**Calculated Fermi velocity and density of states near the Fermi level of crystals that contain aluminium**

To get a feel for how such data can be read, we start from a table of 8 crystals that contain aluminium. Their Fermi velocity and density of states near the Fermi level were calculated with LDA in CP2K 2026.2. For these calculations we started from crystal structures that had been relaxed with r2SCAN. One column needs no calculation at all: the mean atomic mass comes straight from the formula of each crystal.

```
crystal,structure,mean Fermi velocity (×10⁵ m/s),mean atomic mass (u),DOS within 0.2 eV of the Fermi level (states/eV per atom)
Mn2Al,I4/mmm,2.1,45.62,0.96
Ti2AlCu,Pmmm,3.1,46.57,0.99
CrAl,P4/nmm,3.4,39.49,0.53
TiAl,P4/mmm,3.6,37.42,0.93
AlCu3,Pmmm,10.4,54.41,0.28
AlCu3,Cu3Au type,10.5,54.41,0.30
AlCu3,Fm-3m,12.1,54.41,0.26
Al3Cu,Cu3Au type,12.5,36.12,0.35
```

If we sort the table by Fermi velocity, Al3Cu comes out on top with 12.5 ×10⁵ m/s, and Mn2Al sits at the bottom with 2.1 ×10⁵ m/s. There is a clear inverse trend between the density of states near the Fermi level and the Fermi velocity. On the whole, the crystals with a higher density of states near the Fermi level show a lower Fermi velocity. The comparison of Al3Cu with AlCu3 (Pmmm) goes against the trend. Although Al3Cu has the higher density of states near the Fermi level of the two, 0.35 states/eV per atom rather than 0.28 states/eV per atom, its Fermi velocity is higher: 12.5 ×10⁵ m/s against 10.4 ×10⁵ m/s.